The effective electron masses of 11 crystals of three elements, calculated at the rev-vdW-DF2 level with VASP 6.6.1, are listed in the table. All calculations were carried out on structures previously relaxed with PBE. The mean atomic mass is not a calculated result but follows directly from the chemical formula.

| crystal | structure | electron mass (mₑ) | mean atomic mass (u) |
|---|---|---|---|
| NaBiSe2 | Fd-3m | 0.236 | 97.5 |
| Zr3HfS8 | I-42m | 0.279 | 59.1 |
| YAlN2 | C2/m | 0.321 | 36.0 |
| Al5As4P | R3m | 0.330 | 46.6 |
| MgGeO3 | C2/c | 0.346 | 29.0 |
| CsAu3S2 | P-3m1 | 0.418 | 131.3 |
| CsLi3S2 | P-3m1 | 0.425 | 36.3 |
| MgZnF4 | I4_1/amd | 0.466 | 27.6 |
| K2GeO3 | C2/c | 0.514 | 33.1 |
| K2SiO3 | C2/c | 0.529 | 25.7 |
| K2CO3 | C2/c | 0.599 | 23.0 |

As a general tendency, crystals whose mean atomic mass is higher have a smaller effective electron mass. An exception is provided by CsAu3S2 and YAlN2: CsAu3S2 has the higher mean atomic mass (131.3 u against 36.0 u), yet its effective electron mass is larger (0.418 mₑ against 0.321 mₑ). The upper end of the effective electron mass range is occupied by K2CO3 (0.599 mₑ) and the lower end by NaBiSe2 (0.236 mₑ). The mean effective electron mass is 0.547 mₑ for the 3 members that contain potassium and 0.353 mₑ for the remainder of the set.